## Density and volume per atom, calculated for crystals that contain oxygen

This brief covers 14 crystals that contain oxygen. Their density and volume per atom were calculated with PET-OMat-S, run in UPET. Mean atomic masses are given for reference and follow from the formulae.

| crystal | density (g/cm³) | volume per atom (Å³) | mean atomic mass (u) |
|---|---|---|---|
| Al2O3 (R-3) | 3.7 | 9.22 | 20.4 |
| CrWO6 (Cmm2) | 5.1 | 13.63 | 41.5 |
| MoTe3O12 (R-3) | 5.5 | 12.68 | 41.9 |
| BaZrO3 (P6_3/mmc) | 5.8 | 15.80 | 55.3 |
| La3TiO6 (P-62m) | 4.6 | 20.39 | 56.1 |
| Na2CO3 (P6_3/mmc) | 2.3 | 12.75 | 17.7 |
| Mg5ZnO6 (P2/m) | 4.0 | 9.73 | 23.6 |
| NbWO5 (Pmmm) | 5.9 | 14.34 | 51.0 |
| Mg4WSiO8 (P3m1) | 4.4 | 11.67 | 31.2 |
| BaSrZr2O6 (Amm2) | 5.6 | 14.87 | 50.3 |
| TaVO4 (I4_1md) | 7.1 | 11.53 | 49.3 |
| CoGe2TeO6 (Fm-3m) | 5.8 | 12.34 | 42.8 |
| W2MoS6O3 (Cmmm) | 4.2 | 23.26 | 58.7 |
| LaAl2BiO6 (P-3m1) | 6.1 | 13.48 | 49.8 |

As a tendency, a higher mean atomic mass goes with a larger volume per atom. For TaVO4 and Na2CO3 the order is different: TaVO4 has the higher mean atomic mass (49.3 u versus 17.7 u), while its volume per atom (11.53 Å³) is smaller than that of Na2CO3 (12.75 Å³). The largest volume per atom belongs to W2MoS6O3 and the smallest volume per atom to Al2O3.